Using MACE-MPA-0+D3(BJ) in MACE, we computed the minimum optical phonon frequency and estimated Vickers hardness of 8 crystals of three elements. The table summarizes what came out.

```
crystal           min. optical phonon at Γ (cm⁻¹)  estimated Vickers hardness (GPa)
In6SbAs5 (P3m1)                              22.4                              2.79
Al3SbAs2 (Pm)                                55.1                              4.60
Al3SbAs2 (Imm2)                              78.9                              4.73
Al3AsP2 (P3m1)                               80.1                              6.07
Al2PN (P3m1)                                 58.2                              6.76
Ge2SnN4 (P2_1/m)                             75.1                              7.13
Al3PN2 (Imm2)                               191.6                             11.04
Ga5BN6 (R3)                                 143.7                             15.45
```

In most rows, a higher minimum optical phonon frequency is paired with a higher estimated Vickers hardness. Treat this as a tendency, not a rule. Al3SbAs2 (Imm2) and Al2PN go against this tendency. The minimum optical phonon frequency of Al3SbAs2 (Imm2) (78.9 cm⁻¹) is higher than that of Al2PN (58.2 cm⁻¹), yet its estimated Vickers hardness (4.73 GPa) is lower than the estimated Vickers hardness of Al2PN (6.76 GPa). Of the crystals listed, Al3PN2 has the highest minimum optical phonon frequency (191.6 cm⁻¹) and In6SbAs5 has the lowest minimum optical phonon frequency (22.4 cm⁻¹). Group the rows into the 4 crystals that contain nitrogen and the rest. The first group has a mean minimum optical phonon frequency of 117.1 cm⁻¹, the second a mean of 59.1 cm⁻¹.